Calculated density, minimum optical phonon frequency and maximum zone-centre phonon frequency without LO shift of crystals that contain barium

Using UPET 0.3.1, we computed the density, minimum optical phonon frequency and maximum zone-centre phonon frequency without LO shift of 10 crystals that contain barium at the PET-OMat-S level. The results are listed in the table.

| crystal | density (g/cm³) | min. optical phonon at Γ (cm⁻¹) | max. phonon at Γ, no LO shift (cm⁻¹) |
|---|---|---|---|
| BaSrHf2O6 (Fm-3m) | 7.76 | −110.3 | 814 |
| BaHfSb2 (I4/mmm) | 7.19 | −97.5 | 157 |
| Ba2VAlO6 (Pmm2) | 5.84 | −310.1 | 685 |
| BaMnO2 (R-3m) | 5.79 | 63.2 | 415 |
| BaSrZr2Te6 (P-6m2) | 5.66 | −71.5 | 219 |
| BaSrMn2O6 (P-6m2) | 5.20 | −64.9 | 652 |
| Ba4MgZnAs4 (I222) | 4.86 | 55.0 | 263 |
| BaMoS3 (P6_3/mmc) | 4.69 | −57.3 | 355 |
| BaLi2SnSe4 (I-42m) | 4.35 | 60.5 | 286 |
| BaLi2 (P6/mmm) | 2.23 | 158.2 | 265 |

For the majority of entries, a crystal whose density is higher than that of another has a lower minimum optical phonon frequency. For BaMnO2 and BaMoS3 the trend is reversed: BaMnO2 has the higher density of the two (5.79 g/cm³ against 4.69 g/cm³), while its minimum optical phonon frequency is higher (63.2 cm⁻¹ against −57.3 cm⁻¹).

The 4 crystals that contain oxygen have a mean density of 6.15 g/cm³, compared with 4.83 g/cm³ for the remaining crystals. Although the density is almost identical for Ba2VAlO6 (5.84 g/cm³) and BaMnO2 (5.79 g/cm³), the minimum optical phonon frequency differs markedly, at −310.1 cm⁻¹ and 63.2 cm⁻¹, respectively.

Imaginary phonon frequencies appear in the table as negative values. A structure with even one of them is not stable in this form.